Formation energy, elastic constant C12 and volume per atom in crystals of space group P-3m1

Here we compare 10 crystals of space group P-3m1. We calculate their formation energy, elastic constant C12 and volume per atom with PET-OMat-S, using UPET 0.3.1. Unlike the other columns, the mean atomic mass is not a calculated result but follows from the formula.

| crystal | formation energy (eV/atom) | mean atomic mass (u) | C12 (GPa) | volume per atom (Å³) |
|---|---|---|---|---|
| Sc2AlN3 | −1.6717 | 26 | 119.6 | 10.5 |
| TiTaN2 | −1.2448 | 64 | 134.9 | 10.5 |
| TiAl2Pt3 | −0.9494 | 115 | 149.6 | 15.3 |
| Y3Si2I | −0.8495 | 75 | 26.2 | 27.7 |
| Zr5VC4 | −0.6223 | 56 | 78.0 | 15.0 |
| BaMg2Bi2 | −0.5838 | 121 | 19.9 | 35.2 |
| NaLiAg2Te2 | −0.5478 | 83 | 38.5 | 24.6 |
| InAuSn2 | −0.0651 | 137 | 33.4 | 28.5 |
| Ni2Ag3 | 0.3498 | 88 | 114.0 | 16.4 |
| VCrBi2 | 0.3903 | 130 | 60.2 | 23.1 |

The elastic constant C12 is highest for TiAl2Pt3 and lowest for BaMg2Bi2: 149.6 GPa against 19.9 GPa. Where the elastic constant C12 is higher, the volume per atom tends to be smaller. The tendency fails for TiAl2Pt3 against Sc2AlN3: the elastic constant C12 of TiAl2Pt3 is higher (149.6 GPa versus 119.6 GPa), and still its volume per atom is larger (15.3 Å³ versus 10.5 Å³).